The table covers 11 crystals that contain selenium. Its columns give the effective hole mass and minimum direct gap, as calculated with PBEsol in SIESTA 5.4.2. Structure relaxation was done earlier, with PBE.

```
crystal     structure  hole mass (mₑ)  minimum direct gap (eV)
Mg5ZnSe5S          Pm            0.48                     2.21
MgZnCd2Se4         Pm            0.29                     1.02
Ge4Se5S3           C2            1.69                     1.88
Mg2Zn3SeS4        R3m            0.61                     1.80
ZnBeCd2Se4         Pm            0.27                     0.92
Zn7HgSe4S4         Pm            0.33                     1.12
ZnSn5Se5S          Pm            0.63                     1.03
Zn4CdSeS4         R3m            0.40                     0.73
Ge3PbSe3S         R3m            0.26                     0.48
Zn4CdSe5        I-4m2            0.20                     0.99
Zr3HfSe8        I-42m            0.30                     0.68
```

Among these crystals, the effective hole mass is largest for Ge4Se5S3 and smallest for Zn4CdSe5. The values are 1.69 mₑ and 0.20 mₑ. Most crystals with a larger effective hole mass also show a larger minimum direct gap. The tendency does not hold for Zn4CdSeS4 and MgZnCd2Se4. The effective hole mass of Zn4CdSeS4 is larger: 0.40 mₑ against 0.29 mₑ. But its minimum direct gap is smaller: 0.73 eV against 1.02 eV. The effective hole mass of Zr3HfSe8, 0.30 mₑ, is larger than the 0.20 mₑ of Zn4CdSe5. Even so, the minimum direct gap of Zr3HfSe8 is smaller, at 0.68 eV compared with 0.99 eV for Zn4CdSe5. This is also an exception. The table holds 7 crystals that contain sulfur. The mean effective hole mass is 0.63 mₑ for these and 0.27 mₑ for the rest.

The calculations say nothing about whether every crystal here can be made. Some have so far been described only on paper.